### Computed distance to the site's neighbours and change in volume per atom of point defects in crystals that contain scandium

For 6 point defects in crystals that contain scandium, MACE-MPA-0 calculations in MACE 0.3.16 yield the distance to the site's neighbours and change in volume per atom shown in the table.

```
crystal    crystal structure                      defect  mean distance to neighbours (Å)  change in volume (%)
YSc2N3                P4/mmm                    8.33% Se                            2.435                 5.291
Sc3Al2N5                C2/m  Sr-doped, cell of 30 atoms                            2.398                 4.003
ScN                rock salt                     6.25% C                            2.291                 1.080
ScGaIn2O6                 R3  Pb-doped, cell of 40 atoms                            2.234                 3.022
YSc2InN4                P4mm  Ti-doped, cell of 32 atoms                            2.229                -0.836
ScTaO4                  P2/c                      25% Ir                            1.992                -0.241
```

In general, where the change in volume per atom is larger, the distance to the site's neighbours is larger too. The trend fails for Pb-doped ScGaIn2O6 against ScN with 6.25% C: Pb-doped ScGaIn2O6 leads in change in volume per atom (3.022 % against 1.080 %), but its distance to the site's neighbours is smaller (2.234 Å against 2.291 Å). YSc2N3 with 8.33% Se has the largest change in volume per atom in the table, at 5.291 %, and Ti-doped YSc2InN4 the smallest, at -0.836 %.